This brief covers 13 crystals of space group C2/m. Their density, maximum zone-centre phonon frequency without LO shift and volume per atom, as listed in the table, were calculated with PET-MAD-S 1.6+D3(BJ) in UPET 0.3.1.

| crystal | density (g/cm³) | max. phonon at Γ, no LO shift (cm⁻¹) | volume per atom (Å³) |
|---|---|---|---|
| Y6AlGaN8 | 5.917 | 625 | 13.018 |
| Sn3Se2S4 | 4.928 | 331 | 24.049 |
| Sc5InN6 | 5.159 | 664 | 11.363 |
| MgC2 | 2.221 | 1916 | 12.041 |
| Sc4AlN5 | 4.351 | 678 | 10.566 |
| GaTe | 5.404 | 294 | 30.316 |
| MgZnCl4 | 2.974 | 329 | 21.543 |
| Sr2NbInN4 | 6.533 | 639 | 13.947 |
| YSc2Al2N5 | 4.694 | 697 | 10.712 |
| GaS | 3.911 | 386 | 21.609 |
| BaC2 | 3.850 | 1908 | 23.196 |
| AuBiCl4 | 5.479 | 254 | 27.670 |
| TiSn2S6 | 4.045 | 367 | 21.788 |

A larger volume per atom is, for the most part, accompanied by a lower maximum zone-centre phonon frequency without LO shift. The tendency does not hold for BaC2 compared with Y6AlGaN8. Although the volume per atom of BaC2 is larger, 23.196 Å³ as opposed to 13.018 Å³, its maximum zone-centre phonon frequency without LO shift of 1908 cm⁻¹ is higher than the 625 cm⁻¹ of Y6AlGaN8. The comparison of MgC2 with Sc4AlN5 yields a further exception. Of the two, MgC2 has the larger volume per atom, 12.041 Å³ as opposed to 10.566 Å³. Its maximum zone-centre phonon frequency without LO shift, however, is higher: 1916 cm⁻¹ for MgC2 against 678 cm⁻¹ for Sc4AlN5. Of all entries, the maximum zone-centre phonon frequency without LO shift is highest for MgC2, at 1916 cm⁻¹, and lowest for AuBiCl4, at 254 cm⁻¹.